Calculations were carried out with GPAW at the MS2 level for 11 crystals of two elements. The volume per atom, density and Fermi velocity obtained are listed below. The column for the mean atomic mass is given by the formula and does not depend on the calculations.

| crystal | structure | mean atomic mass (u) | volume per atom (Å³) | density (g/cm³) | mean Fermi velocity (×10⁵ m/s) |
|---|---|---|---|---|---|
| WS | WC type | 107.95 | 14.189 | 12.633 | 5.97 |
| ZrS | P4/nmm | 61.64 | 17.786 | 5.755 | 5.03 |
| AgAu | R-3m | 152.42 | 16.929 | 14.950 | 13.47 |
| In2Cu | antifluorite | 97.73 | 20.168 | 8.047 | 12.78 |
| AuSn | NiAs type | 157.84 | 22.337 | 11.734 | 11.62 |
| Al2Cu | antifluorite | 39.17 | 15.739 | 4.133 | 11.62 |
| Re2W | I4/mmm | 185.42 | 14.947 | 20.599 | 6.79 |
| AuGe2 | fluorite | 114.08 | 19.762 | 9.585 | 8.81 |
| TaW | Cmmm | 182.39 | 16.440 | 18.423 | 6.64 |
| Fe3Ge | Cu3Au type | 60.04 | 11.787 | 8.458 | 3.01 |
| Ni3Ge | Cu3Au type | 62.18 | 10.891 | 9.480 | 1.76 |

Among the crystals listed, the Fermi velocity is highest for AgAu, at 13.47 ×10⁵ m/s, and lowest for Ni3Ge, at 1.76 ×10⁵ m/s. The volume per atom and the Fermi velocity are found to rise together in most cases. Not every pair fits. For ZrS the volume per atom is 17.786 Å³ and the Fermi velocity is 5.03 ×10⁵ m/s. For Al2Cu they are 15.739 Å³ and 11.62 ×10⁵ m/s. The Fermi velocity of ZrS is lower, although its volume per atom is larger. The mean Fermi velocity is 4.53 ×10⁵ m/s for the 3 crystals that contain germanium and 9.24 ×10⁵ m/s for those that do not.